Point defects in crystals that contain nitrogen and their maximum shift of a host atom, outward shift of the neighbours and defect formation energy

We calculate the maximum shift of a host atom, outward shift of the neighbours and defect formation energy of 10 point defects in crystals that contain nitrogen with PET-MAD-S 1.6 in UPET 0.3.1, and the following table reports the results.

| crystal | crystal structure | defect | max. shift of a host atom (Å) | mean outward shift of neighbours (Å) | defect formation energy (eV) |
|---|---|---|---|---|---|
| Cu2NF | P-4m2 | N vacancy, cell of 31 atoms | 0.416 | -0.253 | -1.93 |
| GaInAsN | P3m1 | As vacancy, cell of 35 atoms | 0.403 | -0.170 | 2.26 |
| Hf2TiN3 | I4/mmm | N vacancy (next to 5 Hf and 1 Ti), cell of 29 atoms | 0.042 | -0.007 | 3.45 |
| Zr3HfNb2N6 | P-6m2 | N vacancy (site 1 of 3), cell of 47 atoms | 0.045 | 0.014 | 3.83 |
| TaNbN2 | P-6m2 | Nb-on-Ta antisite, cell of 48 atoms | 0.016 | 0.015 | -0.13 |
| Ti4NbN5 | C2/m | N vacancy (next to 1 Nb and 5 Ti), cell of 29 atoms | 0.063 | 0.024 | 2.26 |
| ZrTi2N3 | P-3m1 | N vacancy (next to 3 Ti and 3 Zr), cell of 23 atoms | 0.056 | 0.035 | 2.77 |
| TiMoN2 | P-3m1 | Mo vacancy, cell of 35 atoms | 0.347 | 0.059 | 0.44 |
| Zr2HfN3 | P-3m1 | Hf vacancy, cell of 23 atoms | 0.115 | 0.115 | 2.54 |
| Zr3HfN4 | C2/m | Hf vacancy, cell of 31 atoms | 0.158 | 0.125 | 2.36 |

For the outward shift of the neighbours, the Hf vacancy in Zr3HfN4 marks the upper end of the table at 0.125 Å, and the N vacancy in Cu2NF marks the lower end at -0.253 Å. The outward shift of the neighbours does not follow the defect formation energy in any evident way here. The mean outward shift of the neighbours is 0.072 Å among the 4 crystals that contain zirconium and -0.055 Å among the others.

The calculations treat the defects as neutral and take the pure elements as the source and sink of the exchanged atoms.